## Calculated band gaps of crystals that contain chlorine

This table gives the band gaps of 13 crystals that contain chlorine. The values come from LDA calculations run in CP2K. Atomic positions and cells were relaxed beforehand with PBEsol. Unlike the other columns, the mean atomic mass is fixed by the formula.

\begin{tabular}{lrrr}
\hline
crystal & structure & band gap (eV) & mean atomic mass (u) \\
\hline
LaB2ClO4 & P-1 & 4.979 & 32 \\
K2GaAgCl6 & Fm-3m & 0.382 & 47 \\
Y2PCl3 & P4/mmm & 0.000 & 53 \\
CsMgCl3 & P6\_3/mmc & 4.902 & 53 \\
Cu2BrCl & Pmc2\_1 & 0.406 & 61 \\
Cs2SnCl6 & Fm-3m & 2.388 & 66 \\
CsRb3Cl4 & Pm-3m & 4.378 & 66 \\
Zn2CdHgP2Cl2 & Pmm2 & 1.208 & 72 \\
CsRbCl2 & P4/mmm & 4.396 & 72 \\
Cs3RbCl4 & Pm-3m & 4.481 & 78 \\
Ag5Br2Cl3 & Immm & 0.392 & 81 \\
Cs4IClF2 & P4/m & 3.034 & 91 \\
Cs4IClF2 & P4/mnc & 3.601 & 91 \\
\hline
\end{tabular}

LaB2ClO4 has the largest band gap, with 4.979 eV. Y2PCl3 has the smallest, with 0.000 eV. Knowing the band gap of a crystal here gives no clear hint about its mean atomic mass.